Bulk modulus, shear modulus and minimum optical phonon frequency for crystals that contain cobalt

This table holds calculated bulk modulus, shear modulus and minimum optical phonon frequency for 10 crystals that contain cobalt. The method is PET-OMat-S, and the program is UPET.

| crystal | bulk modulus (GPa) | shear modulus (GPa) | min. optical phonon at Γ (cm⁻¹) |
|---|---|---|---|
| FeCo2PdB4 (Pm) | 265 | 106 | 145.54 |
| Co2NiMo3 (Cmmm) | 241 | 104 | 146.88 |
| CoRuSi2 (P4/mmm) | 223 | 92 | 120.19 |
| CoWSi2 (P4/mmm) | 205 | 75 | 63.90 |
| Co2Rh2Ru (I4/mmm) | 196 | 132 | 121.37 |
| FeCo2Ni (Pmmm) | 174 | 71 | 120.05 |
| Fe3Co2Pt3 (P-4m2) | 138 | 72 | 80.19 |
| CdCo3O4 (P3m1) | 113 | 23 | 41.31 |
| Na2HfCoO4 (C2/m) | 101 | 60 | 114.67 |
| Lu3CoPt2Bi3 (Imm2) | 87 | 49 | 70.15 |

The shear modulus is highest for Co2Rh2Ru, at 132 GPa, and lowest for CdCo3O4, at 23 GPa. By and large, the crystals with the higher bulk modulus are also those with the higher shear modulus. Compare Co2NiMo3 with Co2Rh2Ru. With 241 GPa, Co2NiMo3 has the higher bulk modulus (against 196 GPa), yet its shear modulus of 104 GPa is lower than the 132 GPa of Co2Rh2Ru.